### Effective electron mass and band gap in a set of crystals that contain aluminium

GPAW 26.7.0 was used with LDA for all entries. The table holds effective electron mass and band gap. It covers 16 crystals that contain aluminium. The geometries were not relaxed in this step. They had been relaxed with PBEsol before. LDA tends to underestimate band gaps. Measured values are usually larger.

```
crystal               structure  electron mass (mₑ)  band gap (eV)
SrZrAl2O6                 I-42m               1.296            2.8
ScAlN2                    P-4m2               0.617            2.0
Al6TeO12                    R-3               0.572            3.4
LiAlO2                 P4_12_12               0.479            4.6
YAlO3          cubic perovskite               0.441            2.8
Al2O3                      R-3c               0.389            6.1
Al2O3                      C2/m               0.381            4.6
LuAlGa2O6                    Cm               0.334            2.9
Al3InO6                      Cm               0.330            1.5
MgAl4HgO8                 F-43m               0.301            2.5
AlGa2N3                      R3               0.230            2.7
AlGaIn2O6                    Cm               0.219            1.4
Al2Se3                       R3               0.167            0.9
InAlN2                    P-4m2               0.163            1.2
Al12BiSb4AsP6                Cm               0.147            0.4
AlCd2AgTe4                I-42m               0.069            0.7
```

The top value of the band gap belongs to Al2O3 (R-3c): 6.1 eV. The bottom value belongs to Al12BiSb4AsP6: 0.4 eV. The band gap tends to follow the effective electron mass. Crystals whose effective electron mass is larger mostly have a band gap that is larger. Not every pair fits. SrZrAl2O6 has the larger effective electron mass, 1.296 mₑ compared with 0.389 mₑ for Al2O3 (R-3c). Its band gap, 2.8 eV, is smaller than the 6.1 eV of Al2O3 (R-3c). 10 of the crystals contain oxygen. Their mean band gap is 3.3 eV. For the others it is 1.3 eV.